The numbers in this table are calculated, not measured: effective electron mass and volume per atom for 11 crystals that contain oxygen, from r2SCAN runs in the unnamed code.

| crystal | electron mass (mₑ) | volume per atom (Å³) |
|---|---|---|
| Ge2As2O (Cmc2_1) | 0.34 | 21.67 |
| HfSiO4 (P2_1) | 0.64 | 20.11 |
| LuAuO2 (P6_3/mmc) | 0.61 | 15.62 |
| ZrSnPb2O6 (P4/mmm) | 0.30 | 13.98 |
| LiBiO2 (R-3m) | 0.41 | 13.43 |
| Y2Zr2O7 (Fd-3m) | 0.75 | 13.13 |
| NiMoO4 (Cmcm) | 2.37 | 12.50 |
| TaGaO4 (P2/c) | 0.92 | 10.60 |
| HfGeO4 (P-4m2) | 0.29 | 10.55 |
| Mg4Zn2CdO7 (C2/m) | 0.29 | 10.04 |
| Li2TaPO6 (R-3) | 1.31 | 8.87 |

Sorting by volume per atom leaves the effective electron mass column without any clear trend.